### Aluminium vacancies in crystals that contain ruthenium: calculated outward shift of the neighbours, maximum shift of a host atom and defect formation energy

Calculations with MACE-MPA-0 in MACE 0.3.16 supply the outward shift of the neighbours, maximum shift of a host atom and defect formation energy of the 13 aluminium vacancies in crystals that contain ruthenium gathered in the following table.

<table>
<tr><th>crystal</th><th>crystal structure</th><th>defect</th><th>mean outward shift of neighbours (Å)</th><th>max. shift of a host atom (Å)</th><th>defect formation energy (eV)</th></tr>
<tr><td>Al4CoRu</td><td>R-3m</td><td>Al vacancy (10-fold site), cell of 23 atoms</td><td>−0.099</td><td>1.139</td><td>2.091</td></tr>
<tr><td>Al2RuB6</td><td>R-3m</td><td>Al vacancy, cell of 35 atoms</td><td>0.083</td><td>0.417</td><td>−0.223</td></tr>
<tr><td>Al4CuRu</td><td>P4/mmm</td><td>Al vacancy, cell of 23 atoms</td><td>−0.069</td><td>0.292</td><td>1.690</td></tr>
<tr><td>Al2Ru</td><td>I4/mmm</td><td>Al vacancy, cell of 26 atoms</td><td>−0.026</td><td>0.197</td><td>2.006</td></tr>
<tr><td>Al4CuIrRu2</td><td>Pmmm</td><td>Al vacancy (next to 4 Cu and 4 Ru), cell of 31 atoms</td><td>−0.086</td><td>0.150</td><td>2.794</td></tr>
<tr><td>Al6CoNi2Ru3</td><td>P-3m1</td><td>Al vacancy (next to 6 Al, 3 Co, 1 Ni and 4 Ru), cell of 35 atoms</td><td>−0.021</td><td>0.111</td><td>3.374</td></tr>
<tr><td>Al3CoRu2</td><td>Cmmm</td><td>Al vacancy (14-fold site), cell of 23 atoms</td><td>−0.026</td><td>0.111</td><td>3.818</td></tr>
<tr><td>Al6CoNiRu4</td><td>Cmmm</td><td>Al vacancy (8-fold site), cell of 35 atoms</td><td>−0.061</td><td>0.107</td><td>3.645</td></tr>
<tr><td>NbAlRu2</td><td>P4/mmm</td><td>Al vacancy, cell of 31 atoms</td><td>0.011</td><td>0.095</td><td>3.385</td></tr>
<tr><td>Al6CoRh2Ru3</td><td>Cmmm</td><td>Al vacancy (14-fold site), cell of 35 atoms</td><td>−0.026</td><td>0.089</td><td>3.822</td></tr>
<tr><td>Al4CoNiRu2</td><td>R-3m</td><td>Al vacancy (8-fold site), cell of 31 atoms</td><td>−0.036</td><td>0.081</td><td>3.223</td></tr>
<tr><td>Al2NiRu</td><td>P4/mmm</td><td>Al vacancy, cell of 31 atoms</td><td>−0.019</td><td>0.046</td><td>3.350</td></tr>
<tr><td>TiNbAl2Ru4</td><td>P4/mmm</td><td>Al vacancy (site 1 of 2), cell of 31 atoms</td><td>−0.028</td><td>0.040</td><td>4.369</td></tr>
</table>

- The defect formation energy ranges from −0.223 eV for the Al vacancy in Al2RuB6 to 4.369 eV for the Al vacancy in TiNbAl2Ru4.
- Where the maximum shift of a host atom is larger, the defect formation energy is usually lower.
- Against this tendency, the Al vacancy in Al3CoRu2 has a larger maximum shift of a host atom than the Al vacancy in Al4CoNiRu2 (0.111 Å against 0.081 Å) but a higher defect formation energy (3.818 eV against 3.223 eV).

Defect energies refer to neutral defects, with atoms exchanged with the pure elements.